For 15 crystals with the rock-salt structure, the lattice parameter a and Debye temperature are given in the following table. The values were obtained from calculations with PET-MAD-S 1.6 in UPET.

<table>
<tr><th>crystal</th><th>a (Å)</th><th>elastic Debye temperature (K)</th></tr>
<tr><td>CsBr</td><td>7.3136</td><td>111.47</td></tr>
<tr><td>PbTe</td><td>6.5513</td><td>161.51</td></tr>
<tr><td>HgTe</td><td>6.1030</td><td>153.65</td></tr>
<tr><td>LiI</td><td>5.9884</td><td>209.63</td></tr>
<tr><td>ZnTe</td><td>5.7324</td><td>249.32</td></tr>
<tr><td>LiBr</td><td>5.4694</td><td>277.34</td></tr>
<tr><td>MgS</td><td>5.2072</td><td>578.66</td></tr>
<tr><td>GaS</td><td>5.1980</td><td>355.00</td></tr>
<tr><td>LiCl</td><td>5.1201</td><td>426.26</td></tr>
<tr><td>NbN</td><td>4.4197</td><td>456.59</td></tr>
<tr><td>ZnO</td><td>4.2633</td><td>514.34</td></tr>
<tr><td>TiN</td><td>4.2414</td><td>831.15</td></tr>
<tr><td>VC</td><td>4.1444</td><td>863.91</td></tr>
<tr><td>SiC</td><td>4.0341</td><td>1273.70</td></tr>
<tr><td>LiF</td><td>4.0053</td><td>724.19</td></tr>
</table>

A higher Debye temperature mostly goes with a smaller lattice parameter a in this table, but not in every case. The trend does not hold everywhere. Compared with LiCl, MgS has a higher Debye temperature (578.66 K against 426.26 K), but its lattice parameter a is larger (5.2072 Å against 5.1201 Å). The series LiF 724.19 K, LiCl 426.26 K, LiBr 277.34 K, LiI 209.63 K shows what happens when one element is moved down its group of the periodic table: the Debye temperature decreases at every step. The lowest Debye temperature in this set, 111.47 K, belongs to CsBr, and the highest Debye temperature, 1273.70 K, belongs to SiC. The table can be split into the 3 crystals that contain tellurium and the rest. The mean Debye temperature is 188.16 K for the first group and 551.85 K for the second.